**Computed mean nearest-neighbour distance, surface energy and density of states near the Fermi level in films that contain cobalt**

Calculations with PBEsol in VASP give the mean nearest-neighbour distance, surface energy and density of states near the Fermi level of the 10 films that contain cobalt listed here.

```
crystal            crystal structure    film  mean nearest-neighbour distance (Å)  surface energy (J/m²)  DOS within 0.2 eV of the Fermi level (states/eV per atom)
CoRuSi2Sb2(11-20)                R3m   4.2 Å                               2.3335                  0.800                                                      0.543
CoNiSi2(110)                  P4/mmm   9.8 Å                               2.3400                  1.041                                                      0.573
LaCoCuGe2(100)                 I-4m2   6.2 Å                               2.4513                  1.456                                                      0.709
CoNiSi4(101)                  P4/mmm  12.3 Å                               2.2849                  1.560                                                      0.261
MnCo2Sb(110)                 Heusler   8.4 Å                               2.4759                  1.566                                                      0.577
CoNi2(0001)                CdI2 type  18.0 Å                               2.4303                  2.201                                                      1.250
TaAlCo2(110)                  P4/mmm   5.9 Å                               2.4894                  2.526                                                      0.770
FeCo(010)                       Cmmm  16.0 Å                               2.3942                  2.632                                                      0.972
CoNiB(110)                      Fmmm   7.1 Å                               2.0179                  2.938                                                      0.992
Ta2Co9Mo(0001)                  R-3m  18.4 Å                               2.4494                  3.116                                                      1.197
```

Crystals with a higher surface energy tend to have a higher density of states near the Fermi level as well. The trend does not hold everywhere. Compared with CoNiSi2(110), CoNiSi4(101) has a higher surface energy (1.560 J/m² against 1.041 J/m²), but its density of states near the Fermi level is lower (0.261 states/eV per atom against 0.573 states/eV per atom). Likewise, the density of states near the Fermi level of FeCo(010) is lower than that of CoNi2(0001) (0.972 states/eV per atom and 1.250 states/eV per atom), even though FeCo(010) has a higher surface energy (2.632 J/m² and 2.201 J/m²).